# Minimum optical phonon frequency, mean nearest-neighbour distance, formation energy and maximum zone-centre phonon frequency without LO shift for a set of crystals of space group P4_2/mnm that contain oxygen

The following table gives calculated values for 6 crystals of space group P4_2/mnm that contain oxygen: the minimum optical phonon frequency, mean nearest-neighbour distance, formation energy and maximum zone-centre phonon frequency without LO shift, obtained with PBEsol in VASP.

```
crystal,min. optical phonon at Γ (cm⁻¹),mean nearest-neighbour distance (Å),formation energy (eV/atom),"max. phonon at Γ, no LO shift (cm⁻¹)"
HfO2,96.40,2.08,-3.63,798.7
GeO2,150.71,1.89,-1.79,817.3
ZrO2,114.57,2.10,-3.49,768.9
MgNb2O6,-90.26,1.99,-2.82,851.2
TiO2,83.78,1.94,-3.14,793.8
MoO2,146.75,1.99,-1.84,618.0
```

As a tendency, a larger mean nearest-neighbour distance goes with a lower formation energy. A few crystals may depart from it. The trend does not hold for MoO2 and TiO2. Although MoO2 has the larger mean nearest-neighbour distance, 1.99 Å compared with 1.94 Å, its formation energy of -1.84 eV/atom is higher than that of TiO2, -3.14 eV/atom. The formation energy drops steadily down the group, as the series TiO2 -3.14 eV/atom, ZrO2 -3.49 eV/atom, HfO2 -3.63 eV/atom shows.

Any negative frequency in this table is an imaginary frequency. It indicates that this form of the structure is not stable.